Elastic constant C12, shear modulus, maximum zone-centre phonon frequency without LO shift and formation energy for a set of crystals of space group P3m1

Table contents: elastic constant C12, shear modulus, maximum zone-centre phonon frequency without LO shift and formation energy of 9 crystals of space group P3m1, from PET-OMAD-S+D3(BJ) calculations performed with UPET.

```
crystal     C12 (GPa)  shear modulus (GPa)  max. phonon at Γ, no LO shift (cm⁻¹)  formation energy (eV/atom)
AlIn2AsP2       49.92                   30                                 385.0                       −0.21
Zn2NCl          83.24                   15                                 606.2                       −0.34
MgZnSe2         46.72                   16                                 302.6                       −0.87
Cd6TeSe3S2      49.50                   14                                 295.1                       −0.49
ScInN2         130.13                   44                                 581.1                       −0.95
ZnSiN2         129.29                   95                                1017.0                       −0.69
W2Mo2TeS7       64.36                   50                                 459.3                       −0.93
W4TeS7          62.63                   52                                 431.8                       −0.88
Bi2TeSe         29.82                   19                                 160.4                       −0.25
```

Crystals with a higher elastic constant C12 tend to have a higher maximum zone-centre phonon frequency without LO shift. Compared with MgZnSe2, Cd6TeSe3S2 has a higher elastic constant C12 (49.50 GPa against 46.72 GPa), while its maximum zone-centre phonon frequency without LO shift is lower (295.1 cm⁻¹ against 302.6 cm⁻¹). The elastic constant C12 ranges from 29.82 GPa for Bi2TeSe to 130.13 GPa for ScInN2. Crystals that contain nitrogen (3 in total) show a mean elastic constant C12 of 114.22 GPa, compared with 50.49 GPa for the others.